# Exercise: density of states near the Fermi level and work function for a set of films with (110) faces that contain germanium

For this exercise, the density of states near the Fermi level and work function of 6 films with (110) faces that contain germanium were calculated with LDA, using CP2K, and collected in the table below. All crystal structures had been relaxed beforehand with PBE.

| crystal | crystal structure | film | DOS within 0.2 eV of the Fermi level (states/eV per atom) | work function (eV) |
|---|---|---|---|---|
| LaAlGe(110) | I4_1md | 7.7 Å | 0.514 | 3.7 |
| TiVGe4(110) | F222 | 6.5 Å | 0.670 | 4.4 |
| TiMoSi2Ge2(110) | F222 | 8.4 Å | 0.587 | 4.5 |
| MnNi2Ge(110) | Heusler | 8.2 Å | 0.654 | 4.5 |
| TiNiGe2(110) | Pmn2_1 | 9.8 Å | 0.656 | 4.6 |
| TiSiGe(110) | F222 | 6.4 Å | 0.481 | 4.8 |

In this table, the work function and the density of states near the Fermi level showed no clear relation to each other. The largest work function in the table belonged to TiSiGe(110), at 4.8 eV, while LaAlGe(110) had the smallest work function, at 3.7 eV.